# Mean nearest-neighbour distance, formation energy, effective hole mass and effective electron mass of crystals of space group C222

The table below lists mean nearest-neighbour distance, formation energy, effective hole mass and effective electron mass for 6 crystals of space group C222, calculated with PBEsol in VASP 6.6.1. Whether each of these crystals can actually be made is not settled by calculations of this kind. Some of them exist only on paper.

| crystal | mean nearest-neighbour distance (Å) | formation energy (eV/atom) | hole mass (mₑ) | electron mass (mₑ) |
|---|---|---|---|---|
| Al2Ga4P3N3 | 2.05 | -0.52 | 0.5 | 0.161 |
| Y3AlGa4N8 | 2.05 | -0.84 | 0.5 | 0.237 |
| Zn3CdP8 | 2.28 | -0.15 | 0.2 | 0.270 |
| Al6AsP5 | 2.38 | -0.55 | 0.3 | 0.307 |
| Al3AsP2 | 2.39 | -0.52 | 0.3 | 0.302 |
| MgZnHgTe3 | 2.72 | -0.44 | 0.2 | 0.072 |

In most pairs of crystals, the one with the larger mean nearest-neighbour distance has the smaller effective hole mass. Compare Al3AsP2 and Zn3CdP8: Al3AsP2 has the larger mean nearest-neighbour distance (2.39 Å, 2.28 Å), yet its effective hole mass of 0.3 mₑ is larger than that of Zn3CdP8, 0.2 mₑ.